Crystals that contain silicon compared by band gap, effective electron mass and mean nearest-neighbour distance

Below are optB88-vdW values of band gap, effective electron mass and mean nearest-neighbour distance for 13 crystals that contain silicon, obtained with SIESTA 5.4.2. These calculations leave open whether all crystals can be made, and some are known only on paper.

| crystal | structure | band gap (eV) | electron mass (mₑ) | mean nearest-neighbour distance (Å) |
|---|---|---|---|---|
| Cd4SiSnO8 | P2/m | 0.454 | 0.14 | 2.07 |
| Cd2SiGeN4 | I-4 | 1.190 | 0.18 | 1.92 |
| TiSi3O8 | P2/m | 1.219 | 1.12 | 1.82 |
| Mg3Si2GeP3N3 | P31m | 1.584 | 0.43 | 1.98 |
| Mg4SiSnO8 | F-43m | 2.867 | 0.32 | 1.90 |
| Si3Ge3N8 | Pm | 2.953 | 0.40 | 1.79 |
| Mg2SiGeN4 | Pc | 3.209 | 0.29 | 1.88 |
| Sr2SiGeN4 | I-4 | 3.266 | 0.34 | 2.01 |
| ZnSiN2 | Pna2_1 | 3.580 | 0.33 | 1.83 |
| Hf2SiGeO8 | I-4m2 | 4.444 | 0.59 | 1.78 |
| MgSiO3 | C2/c | 4.576 | 0.43 | 1.72 |
| NaLiSi4N6 | Cm | 4.579 | 0.44 | 1.81 |
| SiO2 | Pccn | 5.467 | 0.54 | 1.63 |

The effective electron mass is largest for TiSi3O8, at 1.12 mₑ, and smallest for Cd4SiSnO8, at 0.14 mₑ. Effective electron mass and mean nearest-neighbour distance tend to move in opposite directions across the table. Counter to this, the mean nearest-neighbour distance of TiSi3O8 (1.82 Å) is larger than that of MgSiO3 (1.72 Å), although TiSi3O8 has the larger effective electron mass (1.12 mₑ against 0.43 mₑ).